### Calculated net spin moments per atom for crystals of three elements

Calculations with RPBE in SIESTA gave the net spin moments per atom for 11 crystals of three elements, which are tabulated below. Structural relaxation had been performed beforehand with PBEsol. The mean atomic mass in the table was obtained directly from the formula and not from the calculations.

| crystal | structure | mean atomic mass (u) | net moment per atom (μB) |
|---|---|---|---|
| BaMnPb2 | I4/mmm | 152 | 0.00 |
| K2OsBr6 | Fm-3m | 83 | 0.22 |
| Co6WMo | P-6m2 | 79 | 0.19 |
| NiCuAg | P3m1 | 77 | 0.07 |
| Co3Cu3Sn2 | Amm2 | 76 | 0.33 |
| Cr2CoRh | Heusler | 66 | 1.50 |
| RbRe2O6 | Fd-3m | 62 | 0.24 |
| Ta2CoO6 | P4_2/mnm | 57 | 0.33 |
| SrRuO3 | I4/mcm | 47 | 0.33 |
| CoCO3 | R-3c | 24 | 0.60 |
| Li2MnF6 | P4_2/mnm | 20 | 0.33 |

Across the table, the mean atomic mass mostly decreased where the net spin moment per atom increased. Against this tendency, the net spin moment per atom of Cr2CoRh (1.50 μB) exceeded that of Li2MnF6 (0.33 μB), while the mean atomic mass of Cr2CoRh, at 66 u, was higher than that of Li2MnF6, at 20 u.